Maximum shift of a host atom, defect formation energy and gap between filled and empty levels of point defects in crystals that contain germanium

The following table contains calculated values of maximum shift of a host atom, defect formation energy and gap between filled and empty levels for 8 point defects in crystals that contain germanium. The calculations were carried out in the unnamed code with r2SCAN+D3(BJ)-ATM.

| crystal | crystal structure | defect | max. shift of a host atom (Å) | defect formation energy (eV) | gap between filled and empty levels (eV) |
|---|---|---|---|---|---|
| Ge3Sn | Pmn2_1 | Sn interstitial, cell of 33 atoms | 1.67 | 2.9 | 0.000 |
| Si2GeN4 | Imma | Si vacancy (4-fold site), cell of 27 atoms | 0.42 | 10.3 | 0.000 |
| GeSn3O8 | C2/m | O vacancy (site 1 of 3), cell of 35 atoms | 0.40 | 4.7 | 1.643 |
| Sr3GeO5 | P-43m | Sr vacancy, cell of 35 atoms | 0.38 | 8.0 | 0.265 |
| GeO2 | P3_221 | O vacancy, cell of 26 atoms | 0.34 | 3.4 | 4.179 |
| CuIrGeS4 | Imma | Cu vacancy, cell of 27 atoms | 0.08 | 1.3 | 0.000 |
| MgGa2GeN4 | I-4 | Ge-on-Ga antisite (site 1 of 2), cell of 40 atoms | 0.06 | 2.5 | 0.000 |
| SiGe9 | I-4 | Ge-on-Si antisite, cell of 40 atoms | 0.04 | 0.0 | 0.561 |

The defect formation energy ranges from 0.0 eV for the Ge-on-Si antisite in SiGe9 to 10.3 eV for the Si vacancy in Si2GeN4. As a rule, crystals with a larger maximum shift of a host atom are seen to have a higher defect formation energy as well, although there are exceptions. An exception to this tendency is formed by the Sn interstitial in Ge3Sn and the Sr vacancy in Sr3GeO5. The maximum shift of a host atom of the Sn interstitial in Ge3Sn is larger (1.67 Å against 0.38 Å), yet its defect formation energy (2.9 eV) is lower than that of the Sr vacancy in Sr3GeO5 (8.0 eV). Here the defects carry no charge. Atoms are taken from or given to the pure elements when the energies are calculated.